# Nitrogen interstitials: calculated maximum shift of a host atom and defect formation energy

The following table summarizes calculated maximum shift of a host atom and defect formation energy for 11 nitrogen interstitials. The calculations employed SevenNet-l3i5 as implemented in SevenNet.

```
crystal    crystal structure                            defect  max. shift of a host atom (Å)  defect formation energy (eV)
InN              zinc blende  N interstitial, cell of 33 atoms                            0.6                          2.42
Rh                       fcc  N interstitial, cell of 28 atoms                            0.1                          1.74
Ti2N2O                Cmc2_1  N interstitial, cell of 31 atoms                            0.8                          1.96
Si3Ge3N8                 P-6  N interstitial, cell of 29 atoms                            0.5                          3.94
Ti5SiN8                  I-4  N interstitial, cell of 29 atoms                            0.7                          1.97
AlGa4InN6                 Cm  N interstitial, cell of 37 atoms                            0.8                          2.79
GaInN2                  P3m1  N interstitial, cell of 37 atoms                            0.6                          2.10
Zr2Hf3N5                R-3m  N interstitial, cell of 31 atoms                            0.4                          2.27
ZrO2                P4_2/mnm  N interstitial, cell of 25 atoms                            0.8                          4.16
RuSb2                   Pnnm  N interstitial, cell of 25 atoms                            0.1                          1.49
AlGaPN                  P3m1  N interstitial, cell of 37 atoms                            1.5                         −0.70
```

Of all entries, the N interstitial in ZrO2 shows the highest defect formation energy, 4.16 eV, whereas the defect formation energy of the N interstitial in AlGaPN, −0.70 eV, is the lowest. A comparison of the defect formation energy with the maximum shift of a host atom yields no discernible pattern across this set.